## Calculated work function and density of states near the Fermi level of films with (001) faces

I calculated the work function and density of states near the Fermi level for 12 films with (001) faces with r2SCAN+rVV10, using VASP, and list the results below. The crystal structures were relaxed beforehand with r2SCAN.

| crystal | crystal structure | film | work function (eV) | DOS within 0.2 eV of the Fermi level (states/eV per atom) |
|---|---|---|---|---|
| Sr2VO4(001) | I4/mmm | 18.9 Å | 2.009 | 0.322 |
| ZrN(001) | rock salt | 15.9 Å | 2.228 | 0.338 |
| ThN(001) | rock salt | 10.2 Å | 2.795 | 0.405 |
| YbSi(001) | Cmcm | 11.5 Å | 3.538 | 0.194 |
| HfGe2(001) | Cmcm | 9.4 Å | 4.384 | 0.317 |
| TiSi2(001) | Cmcm | 5.3 Å | 4.575 | 0.424 |
| RuO2(001) | rutile | 6.2 Å | 4.596 | 0.570 |
| Ni2Cu5(001) | C2/m | 14.9 Å | 4.737 | 0.597 |
| PtGe(001) | Pnma | 9.1 Å | 4.834 | 0.399 |
| NiAs2(001) | Pnnm | 8.9 Å | 5.007 | 0.468 |
| TiIrSi2(001) | P2_1/m | 12.0 Å | 5.044 | 0.507 |
| Pd4Se(001) | P-42_1c | 5.6 Å | 5.048 | 0.788 |

On the whole, the work function rises with the density of states near the Fermi level, though not for every pair. Sr2VO4(001) and YbSi(001) go against this: Sr2VO4(001) has the higher density of states near the Fermi level of the two (0.322 states/eV per atom against 0.194 states/eV per atom), yet its work function is smaller (2.009 eV against 3.538 eV). ZrN(001) and HfGe2(001) likewise go against the tendency. Although ZrN(001) has the higher density of states near the Fermi level of the two, at 0.338 states/eV per atom versus 0.317 states/eV per atom for HfGe2(001), its work function of 2.228 eV is smaller than that of HfGe2(001), which is 4.384 eV. Pd4Se(001) has the highest density of states near the Fermi level in the table, at 0.788 states/eV per atom, and YbSi(001) the lowest, at 0.194 states/eV per atom.